For 13 crystals that contain nitrogen, the c-axis product of resistivity and mean free path, basal-plane phonon-limited resistivity at 300 K and Drude plasma energy were calculated with PBEsol using the unnamed code, and the results are collected in the table below.

```
crystal          c-axis product of resistivity and mean free path (×10⁻¹⁶ Ω m²)  basal-plane phonon-limited resistivity at 300 K (μΩ cm)  Drude plasma energy (eV)
Ta2NbN3 (P-62m)                                                            32.8                                                       13                     3.204
ZrTiCN (R3m)                                                                9.1                                                       15                     6.085
Zr2Nb2CN (P4mm)                                                            25.5                                                       41                     4.313
In3AsN2 (P3m1)                                                             93.5                                                       50                     2.312
Hf2CN (R3m)                                                                14.8                                                       16                     4.265
MoN (WC type)                                                               4.6                                                       20                     7.787
TaNbVN3 (P-6)                                                              28.9                                                       21                     2.827
TiNbCN (R3m)                                                               12.5                                                       16                     6.534
Nb3CN (R3m)                                                                 9.5                                                       40                     5.233
Ti2CN (R3m)                                                                12.5                                                       17                     4.226
Hf2AlN (R-3m)                                                              15.6                                                       21                     4.305
Hf2TiCN2 (P3m1)                                                            12.3                                                       16                     6.174
TaN (P-62m)                                                                36.5                                                       11                     3.266
```

Of the crystals listed, In3AsN2 has the largest c-axis product of resistivity and mean free path (93.5 ×10⁻¹⁶ Ω m²) and MoN the smallest (4.6 ×10⁻¹⁶ Ω m²). Sorting the table by Drude plasma energy shows the c-axis product of resistivity and mean free path generally decreasing, with some exceptions. For Zr2Nb2CN and Ti2CN the pattern is reversed: Zr2Nb2CN has the higher Drude plasma energy (4.313 eV vs 4.226 eV) but the larger c-axis product of resistivity and mean free path (25.5 ×10⁻¹⁶ Ω m² vs 12.5 ×10⁻¹⁶ Ω m²). For the 7 entries that contain carbon, the mean c-axis product of resistivity and mean free path comes to 13.7 ×10⁻¹⁶ Ω m². For all other entries it is 35.3 ×10⁻¹⁶ Ω m².

Whether each of these crystals can be made is not something this type of calculation can establish, and some exist only on paper.